Results for crystals of space group P3m1: minimum optical phonon frequency, shear modulus, elastic constant C33 and Poisson's ratio

For 11 crystals of space group P3m1, I calculated the minimum optical phonon frequency, shear modulus, elastic constant C33 and Poisson's ratio with PBE in GPAW, and the results are in the table below.

<table>
<tr><th>crystal</th><th>min. optical phonon at Γ (cm⁻¹)</th><th>shear modulus (GPa)</th><th>C33 (GPa)</th><th>Poisson's ratio</th></tr>
<tr><td>Hg4TeSe2S</td><td>17.8</td><td>13.0</td><td>70</td><td>0.3557</td></tr>
<tr><td>MgHg2Te2Se</td><td>19.6</td><td>12.7</td><td>60</td><td>0.3422</td></tr>
<tr><td>Zn2HgTeSe2</td><td>27.3</td><td>19.8</td><td>89</td><td>0.3137</td></tr>
<tr><td>K2Sn2SbAs</td><td>31.6</td><td>13.6</td><td>32</td><td>0.2444</td></tr>
<tr><td>AlCuNCl</td><td>52.9</td><td>39.7</td><td>206</td><td>0.3406</td></tr>
<tr><td>AlGa2As3</td><td>55.3</td><td>39.9</td><td>132</td><td>0.2435</td></tr>
<tr><td>Li3LaBiP</td><td>75.3</td><td>29.2</td><td>93</td><td>0.2321</td></tr>
<tr><td>Si4SnC5</td><td>102.3</td><td>149.6</td><td>476</td><td>0.1860</td></tr>
<tr><td>GaB2P3</td><td>102.8</td><td>83.5</td><td>304</td><td>0.2085</td></tr>
<tr><td>TaSiC2</td><td>143.0</td><td>100.4</td><td>376</td><td>0.2843</td></tr>
<tr><td>Al2CS</td><td>147.8</td><td>58.0</td><td>141</td><td>0.2264</td></tr>
</table>

Broadly speaking, a crystal with a higher shear modulus also has a higher minimum optical phonon frequency, but the pattern is not strict. Against this, Si4SnC5 has a higher shear modulus than Al2CS (149.6 GPa against 58.0 GPa), while its minimum optical phonon frequency is lower: 102.3 cm⁻¹ against 147.8 cm⁻¹.